# Crystals that contain selenium: band gap and formation energy

For 17 crystals that contain selenium, the band gap and formation energy were calculated with PBE, using Quantum ESPRESSO 7.5, and the results are collected in the table.

```json
[
  {"crystal": "Mg5SeS4", "structure": "R3m", "band gap (eV)": 2.7, "formation energy (eV/atom)": -1.3876},
  {"crystal": "Mg4CdSe5", "structure": "I-4m2", "band gap (eV)": 1.9, "formation energy (eV/atom)": -1.1223},
  {"crystal": "MgZn4Se4S", "structure": "R3m", "band gap (eV)": 1.3, "formation energy (eV/atom)": -0.8177},
  {"crystal": "RbK3Te4Se", "structure": "Imm2", "band gap (eV)": 0.9, "formation energy (eV/atom)": -0.5990},
  {"crystal": "Zn2CdSe3", "structure": "Cc", "band gap (eV)": 0.8, "formation energy (eV/atom)": -0.6692},
  {"crystal": "Zn5Cd2SeS6", "structure": "R3m", "band gap (eV)": 0.7, "formation energy (eV/atom)": -0.7186},
  {"crystal": "Cd7SeS6", "structure": "R3m", "band gap (eV)": 0.6, "formation energy (eV/atom)": -0.6365},
  {"crystal": "Pb6Te3Se2S", "structure": "C2/m", "band gap (eV)": 0.6, "formation energy (eV/atom)": -0.4768},
  {"crystal": "Ag3BiSe3", "structure": "R3c", "band gap (eV)": 0.6, "formation energy (eV/atom)": -0.1580},
  {"crystal": "ZnCd3Te2Se2", "structure": "Cmm2", "band gap (eV)": 0.4, "formation energy (eV/atom)": -0.5235},
  {"crystal": "In2Se3", "structure": "Imm2", "band gap (eV)": 0.2, "formation energy (eV/atom)": -0.5182},
  {"crystal": "Sb2Te2Se", "structure": "Cm", "band gap (eV)": 0.2, "formation energy (eV/atom)": -0.1635},
  {"crystal": "In2CuAgSe4", "structure": "I-4", "band gap (eV)": 0.0, "formation energy (eV/atom)": -0.4256},
  {"crystal": "Hg4Te3Se", "structure": "P-43m", "band gap (eV)": 0.0, "formation energy (eV/atom)": -0.1538},
  {"crystal": "PdSe", "structure": "P4_2/m", "band gap (eV)": 0.0, "formation energy (eV/atom)": -0.3156},
  {"crystal": "InAuSeS", "structure": "I2_12_12_1", "band gap (eV)": 0.0, "formation energy (eV/atom)": -0.2954},
  {"crystal": "SnSe", "structure": "rock salt", "band gap (eV)": 0.0, "formation energy (eV/atom)": -0.4355}
]
```

In most pairs of crystals, the one with the larger band gap has the lower formation energy. Compare Ag3BiSe3 with SnSe: although Ag3BiSe3 has the larger band gap, 0.6 eV as opposed to 0.0 eV, its formation energy (-0.1580 eV/atom) is higher than that of SnSe (-0.4355 eV/atom). The formation energy spans from -1.3876 eV/atom for Mg5SeS4 to -0.1538 eV/atom for Hg4Te3Se.